# Crystals that contain arsenic: maximum zone-centre phonon frequency without LO shift, band gap and minimum optical phonon frequency

For 11 crystals that contain arsenic, the table gives maximum zone-centre phonon frequency without LO shift, band gap and minimum optical phonon frequency. The values come from GFN1-xTB calculations that I run in tblite. The mean atomic mass is taken from the formula, not from the calculations.

| crystal | max. phonon at Γ, no LO shift (cm⁻¹) | band gap (eV) | min. optical phonon at Γ (cm⁻¹) | mean atomic mass (u) |
|---|---|---|---|---|
| AlB5As6 (Amm2) | 945.4 | 0.00 | -252.2 | 44 |
| AlB7As8 (P-6m2) | 851.8 | 0.00 | -256.1 | 44 |
| AlB6As3N4 (Cm) | 1008.4 | 0.00 | 78.0 | 27 |
| GaB3AsN3 (Pmm2) | 1165.7 | 0.00 | -139.9 | 27 |
| GaB5As2N4 (P3m1) | 1076.0 | 0.00 | -30.7 | 27 |
| AlB5As3N3 (Cm) | 871.6 | 0.21 | 162.0 | 29 |
| AlB3As4 (P-43m) | 615.9 | 0.26 | 98.9 | 45 |
| B4AsP2N (Amm2) | 892.3 | 0.62 | 165.7 | 24 |
| B6AsN5 (R32) | 1385.5 | 1.31 | -208.6 | 17 |
| B3AsP2 (I-4m2) | 763.6 | 1.75 | 191.1 | 28 |
| B6AsP5 (Cm) | 774.4 | 1.94 | 162.1 | 25 |

- On the whole, the band gap rises with the minimum optical phonon frequency: where the minimum optical phonon frequency is higher, the band gap tends to be larger too.
- Against this tendency, AlB6As3N4 has a higher minimum optical phonon frequency than B6AsN5 (78.0 cm⁻¹ against -208.6 cm⁻¹) and yet a smaller band gap (0.00 eV against 1.31 eV).
- Averaged over the crystals that contain phosphorus, 3 in all, the band gap is 1.44 eV. For the rest it is 0.22 eV.

Some frequencies in the table carry a minus sign. These are imaginary frequencies, and they show that the structure is not stable in this form.